A table of Drude plasma energy, product of resistivity and mean free path and Fermi velocity for crystals that contain nitrogen

We calculated the Drude plasma energy, product of resistivity and mean free path and Fermi velocity of 11 crystals that contain nitrogen with r2SCAN, using VASP 6.6.1, and list them in the table. The mean atomic mass listed here follows from the formula and is not an outcome of the calculations.

```
crystal          mean atomic mass (u)  Drude plasma energy (eV)  resistivity × mean free path (×10⁻¹⁶ Ω m²)  mean Fermi velocity (×10⁵ m/s)
In2AsN (R3m)                    79.64                      1.88                                      61.205                           3.756
In2SbN (R3m)                    91.35                      3.48                                      26.726                           5.129
HfTi2N (Cmmm)                   72.06                      3.63                                      17.362                           3.780
NbAlN2 (P3m1)                   36.98                      3.18                                      16.467                           3.014
Hf2CN (R3m)                     95.75                      4.26                                      16.459                           5.535
HfWCN (P3m1)                    97.09                      3.64                                      15.682                           3.626
HfW2N (Cmmm)                   140.04                      4.80                                      10.553                           3.647
NbVCN (Pmm2)                    42.47                      4.19                                       9.315                           2.759
WMoN2 (P3m1)                    76.95                      5.14                                       9.249                           3.740
HfN (rock salt)                 96.25                      9.40                                       6.555                          11.098
TiN (rock salt)                 30.94                      7.85                                       6.022                           7.301
```

- The product of resistivity and mean free path and the Drude plasma energy largely run against each other: a larger product of resistivity and mean free path usually comes with a lower Drude plasma energy.
- Not every pair fits, however. Compared with NbAlN2, In2SbN has the larger product of resistivity and mean free path, 26.726 ×10⁻¹⁶ Ω m² against 16.467 ×10⁻¹⁶ Ω m², and still its Drude plasma energy of 3.48 eV is higher than the 3.18 eV of NbAlN2.
- The Drude plasma energy ranges from 1.88 eV for In2AsN up to 9.40 eV for HfN.